## Elastic constant C44, lattice parameter a and shear modulus of crystals of space group P6_3mc

The following table gives elastic constant C44, lattice parameter a and shear modulus for 9 crystals of space group P6_3mc, as calculated by Quantum ESPRESSO 7.5 at the PBEsol level. The column for mean atomic mass is computed from the formula alone.

| crystal | C44 (GPa) | mean atomic mass (u) | a (Å) | shear modulus (GPa) |
|---|---|---|---|---|
| ZnHgSe2 | 17 | 105.98 | 4.14 | 18.8 |
| TiSi2C3 | 38 | 23.34 | 3.14 | 84.7 |
| VAlC2 | 66 | 25.49 | 3.29 | 61.4 |
| Sc2SeSO | 35 | 43.39 | 3.55 | 46.0 |
| SnC | 75 | 65.36 | 3.56 | 88.5 |
| VInC2 | 35 | 47.45 | 3.41 | 46.2 |
| SiC | 157 | 20.05 | 3.08 | 186.0 |
| MgHgTe2 | 10 | 120.02 | 4.60 | 12.1 |
| LiFeN | 26 | 25.60 | 2.92 | 48.2 |

Among the crystals listed, shear modulus is highest for SiC and lowest for MgHgTe2, with 186.0 GPa and 12.1 GPa respectively. Crystals with a higher elastic constant C44 tend to have a higher shear modulus.

The tendency does not hold for Sc2SeSO compared with LiFeN. Although Sc2SeSO has the higher elastic constant C44 (35 GPa, against 26 GPa for LiFeN), its shear modulus of 46.0 GPa is lower than the 48.2 GPa of LiFeN. For the 5 entries that contain carbon, the mean shear modulus is 93.4 GPa. It is 31.3 GPa for all other entries.